Single layers compared by maximum atomic spin moment and mean nearest-neighbour distance

For 13 single layers, the table gives the maximum atomic spin moment and mean nearest-neighbour distance as calculated with PBEsol in VASP.

| crystal | max. spin moment of an atom (μB) | mean nearest-neighbour distance (Å) |
|---|---|---|
| V2FeO6 | 3.1 | 1.9066 |
| VO2 | 0.5 | 1.9298 |
| AlFeCl2O2 | 3.6 | 2.0423 |
| ScFeCl2O2 | 3.8 | 2.1598 |
| GaFeI2O2 | 3.6 | 2.1987 |
| Cr2SBr2O | 3.0 | 2.2650 |
| IrMoS4 | 0.7 | 2.3891 |
| CrSbS3 | 2.9 | 2.3929 |
| NiBrCl | 1.4 | 2.4125 |
| FeCl2 | 3.5 | 2.4242 |
| NiCuBr4 | 1.3 | 2.4929 |
| VMn2SbTe5 | 4.0 | 2.8121 |
| LaNdTe6 | 3.0 | 3.1378 |

In this table, the maximum atomic spin moment and the mean nearest-neighbour distance show no clear relation. The maximum atomic spin moment ranges from 0.5 μB for VO2 to 4.0 μB for VMn2SbTe5. Splitting the table, we find a mean maximum atomic spin moment of 3.5 μB among the 5 crystals that contain iron and 2.1 μB among the remaining ones.